The following table holds the surface energy, mean nearest-neighbour distance, electron affinity and band gap of 8 films with (110) faces that contain sulfur. All values come from calculations with PBEsol in GPAW.

<table>
<tr><th>crystal</th><th>crystal structure</th><th>film</th><th>surface energy (J/m²)</th><th>mean nearest-neighbour distance (Å)</th><th>electron affinity (eV)</th><th>band gap (eV)</th></tr>
<tr><td>GeS2(110)</td><td>I-42d</td><td>11.8 Å</td><td>0.6</td><td>2.19</td><td>4.613</td><td>2.02</td></tr>
<tr><td>Li2S(110)</td><td>antifluorite</td><td>4.0 Å</td><td>0.5</td><td>2.38</td><td>1.793</td><td>3.41</td></tr>
<tr><td>CaYAsS(110)</td><td>P4/mmm</td><td>11.4 Å</td><td>0.7</td><td>2.82</td><td>3.729</td><td>0.26</td></tr>
<tr><td>PbSnS2(110)</td><td>P4/mmm</td><td>5.9 Å</td><td>0.1</td><td>2.59</td><td>3.016</td><td>1.29</td></tr>
<tr><td>Sn2SeS3(110)</td><td>Imm2</td><td>5.2 Å</td><td>0.4</td><td>2.50</td><td>4.677</td><td>1.03</td></tr>
<tr><td>Ga2GeS(110)</td><td>I-42d</td><td>7.9 Å</td><td>0.6</td><td>2.41</td><td>4.014</td><td>0.90</td></tr>
<tr><td>SnS2(110)</td><td>I-42d</td><td>11.7 Å</td><td>0.6</td><td>2.36</td><td>5.004</td><td>1.46</td></tr>
<tr><td>CaSO4(110)</td><td>F-43m</td><td>6.0 Å</td><td>0.2</td><td>1.61</td><td>2.183</td><td>5.27</td></tr>
</table>

The mean nearest-neighbour distance and the band gap tend to run in opposite directions: where the mean nearest-neighbour distance is larger, the band gap is usually smaller. A comparison of PbSnS2(110) and Ga2GeS(110) runs against this tendency. PbSnS2(110) has the larger mean nearest-neighbour distance of the two (2.59 Å against 2.41 Å), while its band gap (1.29 eV) is larger than that of Ga2GeS(110) (0.90 eV).

The mean nearest-neighbour distance barely separates Li2S(110) (2.38 Å) from Ga2GeS(110) (2.41 Å), while the band gap does: 3.41 eV against 0.90 eV. CaSO4(110) gives the largest band gap, 5.27 eV. At the other end, CaYAsS(110) gives 0.26 eV.